### Crystals of space group Fmmm that contain sulfur and their formation energy, density and lattice parameter a

This table covers 11 crystals of space group Fmmm that contain sulfur. It shows the formation energy, density and lattice parameter a of each. The values were computed with r2SCAN, using VASP.

```
crystal	formation energy (eV/atom)	density (g/cm³)	a (Å)
Al2TeS	-0.38	3.446	6.2601
Rb2Cu3S4	-0.60	3.766	6.2055
Rb2Ni3S4	-0.89	3.929	5.8640
Rb2Co3S4	-0.84	3.987	5.7367
Ga2TeS	-0.35	4.863	6.4511
GaInTeS	-0.32	5.138	6.9509
Cs2Pd2PtS4	-0.91	5.447	6.3039
Rb2Pt3S4	-0.86	6.429	6.4085
Pd3PtS4	-0.49	7.095	6.9900
GaAuTeS	0.15	7.839	7.0015
PdPt3S4	-0.53	9.091	6.9905
```

GaAuTeS has the largest lattice parameter a in the table, at 7.0015 Å. Rb2Co3S4 has the smallest, at 5.7367 Å. The density mostly grows with the lattice parameter a. A few crystals may break this pattern. An exception: Al2TeS has a lattice parameter a of 6.2601 Å, above the 5.7367 Å of Rb2Co3S4. Its density, 3.446 g/cm³, is lower than the 3.987 g/cm³ of Rb2Co3S4. Ga2TeS and Cs2Pd2PtS4 are also an exception. Ga2TeS has the larger lattice parameter a, with 6.4511 Å against 6.3039 Å. Yet its density is lower, with 4.863 g/cm³ against 5.447 g/cm³. Consider the 4 crystals that contain rubidium. On average their lattice parameter a is 6.0537 Å. The other crystals average 6.7069 Å. The lattice parameter a hardly differs between GaInTeS and PdPt3S4. It is 6.9509 Å and 6.9905 Å. The density is clearly different, at 5.138 g/cm³ and 9.091 g/cm³.